This table holds the minimum optical phonon frequency, density and formation energy for 11 crystals of space group P3m1. None of it is measured: the numbers were computed with PET-OMat-S+D3(BJ), using UPET.

| crystal | min. optical phonon at Γ (cm⁻¹) | density (g/cm³) | formation energy (eV/atom) |
|---|---|---|---|
| MgZn2Cd3S6 | 27.49 | 4.2 | -0.8590 |
| BaBeSe2 | 19.11 | 4.4 | -0.8468 |
| Zr2HfSeS5 | 26.12 | 5.0 | -1.6267 |
| Ga5InSb6 | 24.84 | 5.5 | -0.0621 |
| Cd2AsBr | 28.37 | 5.1 | -0.3291 |
| HgZnTe2 | 23.09 | 6.8 | -0.2142 |
| CaZn2SeS2 | 18.19 | 3.7 | -1.0994 |
| SiPbN2 | 121.27 | 7.3 | -0.2286 |
| AgAuI2 | -43.40 | 7.6 | -0.2363 |
| MgZnTe2 | 31.72 | 4.7 | -0.5765 |
| In8Te3Se3S2 | 11.36 | 5.4 | -0.4128 |

No crystal in the table has a minimum optical phonon frequency above that of SiPbN2 (121.27 cm⁻¹) or below that of AgAuI2 (-43.40 cm⁻¹). Do not look for a trend between the density and the minimum optical phonon frequency here, because the table does not show one. Read the minus signs in the frequency column as imaginary frequencies. A structure that shows one is not stable in this form, however reasonable it looks otherwise.